**Maximum atomic spin moment and gap between filled and empty levels for a set of point defects in crystals that contain potassium**

The table lists the maximum atomic spin moment and gap between filled and empty levels of 9 point defects in crystals that contain potassium, calculated with PBEsol in CP2K 2026.2. The crystal structures come from an earlier relaxation with r2SCAN.

```
crystal,crystal structure,defect,max. spin moment of an atom (μB),gap between filled and empty levels (eV)
K3Ag3As2,R-3m,"Ge-doped, cell of 32 atoms",0.535,0.00
KAlSiO4,P6_3,"Sb-doped, cell of 42 atoms",0.547,0.64
KCrO2,C2/m,"H interstitial, cell of 33 atoms",3.617,0.87
K2TaNbO6,Fm-3m,"Nb vacancy, cell of 39 atoms",0.603,0.00
KLiNb2O6,C2,"Ti-doped, cell of 30 atoms",0.510,1.13
K2BrCl,R-3m,"S-doped, cell of 28 atoms",0.946,0.28
KTaO3,cubic perovskite,"Ta vacancy, cell of 34 atoms",0.654,0.00
K2MoO4,spinel,"Mo vacancy, cell of 27 atoms",1.477,2.11
K2WO4,C2/m,"Ta-doped, cell of 28 atoms",0.561,0.13
```

Here the gap between filled and empty levels says little about the maximum atomic spin moment.